## Bulk modulus and mean nearest-neighbour distance of crystals of three elements

I calculated the bulk modulus and mean nearest-neighbour distance of 10 crystals of three elements with MACE-MPA-0, using MACE, and the values are collected in the table below. The mean atomic mass is not something I calculated. It follows directly from the formula.

| crystal | structure | bulk modulus (GPa) | mean atomic mass (u) | mean nearest-neighbour distance (Å) |
|---|---|---|---|---|
| In2TeSe | Pmn2_1 | 19 | 109.1 | 2.739 |
| LiAuTe4 | P2/c | 24 | 119.1 | 2.735 |
| Zn2Hg3Te5 | Imm2 | 37 | 137.1 | 2.753 |
| Cd4SO3 | Pm-3m | 115 | 66.2 | 2.484 |
| Mg4As2O9 | P-3 | 140 | 26.1 | 1.899 |
| V12GaSi3 | Fm-3 | 150 | 47.8 | 2.378 |
| AlFe2Co3 | P-3m1 | 208 | 52.6 | 2.464 |
| NbV2O6 | P-3m1 | 222 | 32.3 | 2.055 |
| TaNbB2 | R-3m | 288 | 73.9 | 2.301 |
| ZrTa4C5 | Immm | 360 | 87.5 | 2.236 |

I get the highest bulk modulus for ZrTa4C5 (360 GPa) and the lowest bulk modulus for In2TeSe (19 GPa). As far as I can see, mean nearest-neighbour distance tends to drop as bulk modulus rises in this set.

TaNbB2 and Mg4As2O9 don't fit the trend. Although TaNbB2 has the higher bulk modulus (288 GPa versus 140 GPa), its mean nearest-neighbour distance is larger: 2.301 Å against 1.899 Å. Among the 3 crystals that contain tellurium, the mean bulk modulus is 27 GPa, compared with 212 GPa for the remaining ones.